Below are 11 crystals of three elements. Their basal-plane Drude plasma energy and volume per atom were calculated using PBEsol as implemented in the unnamed plane-wave code.

| crystal | basal-plane Drude plasma energy (eV) | volume per atom (Å³) |
|---|---|---|
| Sc2GeS (R-3m) | 3.23 | 18.646 |
| NbSiC2 (P-4m2) | 5.00 | 12.226 |
| TaRu3Si2 (P4/mmm) | 6.60 | 13.319 |
| NbNiGe (P6_3mc) | 1.45 | 14.143 |
| ZrTiGe2 (R-3m) | 2.09 | 18.291 |
| AgAu2Sn (P-6m2) | 7.31 | 21.143 |
| SrCu2Ge2 (I4/mmm) | 5.32 | 17.976 |
| VWC (I-4m2) | 4.47 | 11.623 |
| NbAl3Ni2 (P4/mmm) | 4.85 | 13.231 |
| Mo2BAs (P-6m2) | 3.82 | 13.245 |
| YAgSn (P6_3mc) | 2.32 | 22.926 |

AgAu2Sn has the highest basal-plane Drude plasma energy in the table (7.31 eV), and NbNiGe the lowest basal-plane Drude plasma energy (1.45 eV). Knowing the volume per atom of a crystal here says little about its basal-plane Drude plasma energy.